Computed minimum direct gaps of crystals of space group P-3m1

The following 11 crystals of space group P-3m1 were calculated with HSEsol in VASP 6.6.1. The table gives their minimum direct gaps. Before the present calculations, each structure was relaxed with PBE+D3(BJ). The mean atomic mass is not a calculated result but follows directly from the formula.

```
crystal     minimum direct gap (eV)  mean atomic mass (u)
MgAl2H8                       6.111                  7.85
GaInS2                        1.822                 62.17
ZrHfS4                        2.234                 66.33
WMoS4                         2.006                 68.01
Sn2SeS3                       1.924                 68.76
MoSeS                         2.107                 68.99
SnSeS                         1.593                 76.58
Hf2TiSe2S4                    0.661                 76.78
GaInSe2                       1.116                 85.62
ZrSn3Se8                      1.326                 89.93
Hf3Se2S4                      1.678                 91.29
```

Crystals with a higher mean atomic mass tend to have a smaller minimum direct gap, though not without exception. MoSeS is an exception to this: its mean atomic mass is higher than that of GaInS2 (68.99 u against 62.17 u), yet its minimum direct gap is larger (2.107 eV against 1.822 eV). Across the table, MgAl2H8 is at the top end of the minimum direct gap range with 6.111 eV, and Hf2TiSe2S4 is at the bottom end with 0.661 eV. The 7 crystals that contain selenium have a mean minimum direct gap of 1.486 eV, against 3.043 eV for the others.